# Computed values: effective electron mass, elastic constant C33 and effective hole mass of crystals of space group R-3 that contain oxygen

Below you will find 10 crystals of space group R-3 that contain oxygen. Their effective electron mass, elastic constant C33 and effective hole mass were calculated with PBEsol, and VASP 6.6.1 was the program used.

```
crystal	electron mass (mₑ)	C33 (GPa)	hole mass (mₑ)
CaZnC2O6	1.02	114	2.18
Al3GaO6	0.38	311	1.84
Al6TeO12	0.54	339	1.10
MgGeO3	0.33	292	2.00
AlGaIn2O6	0.23	211	1.43
La2SnPbO6	0.96	116	1.74
SiSn3O8	0.17	452	2.22
SnSiO3	0.86	23	0.45
MgHfB2O6	1.88	194	2.09
Na2WSnO6	0.59	231	3.04
```

Next, compare effective electron mass and elastic constant C33. In this table, a larger effective electron mass usually goes along with a lower elastic constant C33. Looking closely, Al6TeO12 and AlGaIn2O6 do not fit the pattern. The effective electron mass is 0.54 mₑ for Al6TeO12 and 0.23 mₑ for AlGaIn2O6, while the elastic constant C33 is 339 GPa for Al6TeO12 and 211 GPa for AlGaIn2O6, so the elastic constant C33 of Al6TeO12 is higher. A second exception appears when we compare MgHfB2O6 with SnSiO3. Of the two, MgHfB2O6 has the larger effective electron mass (1.88 mₑ against 0.86 mₑ), yet its elastic constant C33 is higher than that of SnSiO3 (194 GPa against 23 GPa).